# Table of density of states near the Fermi level and work function, films with (100) faces

For 8 films with (100) faces I calculated density of states near the Fermi level and work function with LDA. The runs were done in SIESTA 5.4.2, and the results are in the table. Before these calculations, all crystal structures were relaxed with PBE.

\begin{tabular}{lrrrr}
\hline
crystal & crystal structure & film & DOS within 0.2 eV of the Fermi level (states/eV per atom) & work function (eV) \\
\hline
FeCo(100) & Cmmm & 9.9 Å & 1.19 & 3.983 \\
Fe3Ni2Pt(100) & Cmmm & 7.3 Å & 1.12 & 4.616 \\
PtIrO4(100) & P-42\_1m & 4.6 Å & 0.80 & 6.619 \\
SrZrGa2Ag2(100) & Imm2 & 8.6 Å & 0.78 & 3.342 \\
NaMnP(100) & P4/nmm & 3.8 Å & 0.64 & 2.666 \\
NiRuGe2(100) & P2\_1 & 9.5 Å & 0.57 & 4.596 \\
CoNiRuSi6(100) & Imm2 & 7.6 Å & 0.49 & 4.956 \\
PtGe(100) & Pnma & 8.7 Å & 0.44 & 4.966 \\
\hline
\end{tabular}

The largest work function in the table belongs to PtIrO4(100) (6.619 eV), the smallest to NaMnP(100) (2.666 eV). Sorted by work function, the density of states near the Fermi level values are scattered without a clear pattern. With work function at 4.616 eV and 4.596 eV, Fe3Ni2Pt(100) and NiRuGe2(100) are almost equal there, yet their density of states near the Fermi level differs: 1.12 states/eV per atom against 0.57 states/eV per atom. The 3 crystals that contain platinum have a mean work function of 5.400 eV, the rest a mean of 3.909 eV.